Volume per atom, lattice parameter c and density of states near the Fermi level computed for a set of crystals of space group I4_1/amd that contain oxygen

Below are the volume per atom, lattice parameter c and density of states near the Fermi level of 9 crystals of space group I4_1/amd that contain oxygen. They were calculated with Quantum ESPRESSO 7.5, using PBEsol.

```
crystal  volume per atom (Å³)  c (Å)  DOS within 0.2 eV of the Fermi level (states/eV per atom)
SbO2                   15.522  10.98                                                      0.231
NbO2                   11.641   8.71                                                      0.247
LiTiO2                  8.486   8.37                                                      0.296
AuO2                   13.682   9.48                                                      0.382
MoO2                   12.675  10.12                                                      0.526
IrO2                   12.051   9.60                                                      0.593
RuO2                   11.837   9.79                                                      0.672
RhO2                   11.776   9.52                                                      0.742
Sc2O                   15.103   9.58                                                      0.759
```

The density of states near the Fermi level showed no clear dependence on lattice parameter c across the table. A similar lattice parameter c did not mean a similar density of states near the Fermi level: AuO2 and RhO2 had 9.48 Å and 9.52 Å, yet 0.382 states/eV per atom and 0.742 states/eV per atom.